### Crystals that contain phosphorus: band gaps

For 20 crystals that contain phosphorus, the band gaps were calculated with HSE06@PBE using GPAW, and the results are given below. All structures used here had been relaxed beforehand with rev-vdW-DF2. Unlike the other columns, the mean atomic mass was obtained from the formula alone. The calculations did not settle whether every crystal listed can be made. Some are known only on paper.

```
crystal   structure  mean atomic mass (u)  band gap (eV)
LuTlPI          R3m                   134           2.13
B6PN5         P-62m                    14           1.89
Ga2B2PN3       Pmm2                    29           2.29
SiPbSbP         R3m                    97           0.93
Al2B3PN4         Cm                    17           0.96
GaB3PN3        Pmm2                    22           2.62
AlB3P2N2         Cm                    19           1.65
SnPS3          C2/m                    49           1.40
GaP           P-6m2                    50           1.33
AlB3PN3        Imm2                    17           1.90
B2PN           Pmm2                    17           2.01
SnPSe3         C2/m                    77           0.78
BP         wurtzite                    21           1.77
GaAsP2S6       P2_1                    40           1.54
GaB3P2N2         Cm                    24           1.31
AlB4PN4          Cm                    16           1.36
GaB5P2N4         Cm                    20           1.62
NaPO3           R3m                    20           4.66
AlB5P3N3      P-6m2                    18           0.92
AlB3P2N2       P3m1                    19           1.07
```

Comparing mean atomic mass with band gap for these crystals gave no clear tendency in either direction. Of all entries, the band gap of NaPO3 was largest (4.66 eV), and that of SnPSe3 was smallest (0.78 eV).